# Calculated mean nearest-neighbour distance, density, degree of spin polarisation near the Fermi level and maximum atomic spin moment of crystals of space group I4/mmm

PBE calculations performed in GPAW 26.7.0 provide the mean nearest-neighbour distance, density, degree of spin polarisation near the Fermi level and maximum atomic spin moment of the 7 crystals of space group I4/mmm collected here.

| crystal | mean nearest-neighbour distance (Å) | density (g/cm³) | degree of spin polarisation (%) | max. spin moment of an atom (μB) |
|---|---|---|---|---|
| SrCo2P2 | 2.4173 | 5.305 | 31 | 0.4 |
| Cs2CuF4 | 2.3285 | 4.813 | 100 | 0.7 |
| MgFe2B2 | 2.0893 | 5.190 | 38 | 1.3 |
| La2CoO4 | 2.1529 | 7.061 | 63 | 1.4 |
| Co | 2.4404 | 8.786 | 78 | 1.8 |
| Co2Pd | 2.5015 | 9.902 | 63 | 1.8 |
| MnGaNi2 | 2.5422 | 8.234 | 5 | 3.2 |

No crystal in the table exceeds the mean nearest-neighbour distance of MnGaNi2 (2.5422 Å), and none falls below that of MgFe2B2 (2.0893 Å). A higher density is, for most entries, accompanied by a larger mean nearest-neighbour distance. Compared with Cs2CuF4, MgFe2B2 combines a higher density (5.190 g/cm³ versus 4.813 g/cm³) with a smaller mean nearest-neighbour distance (2.0893 Å versus 2.3285 Å), contrary to the tendency stated above.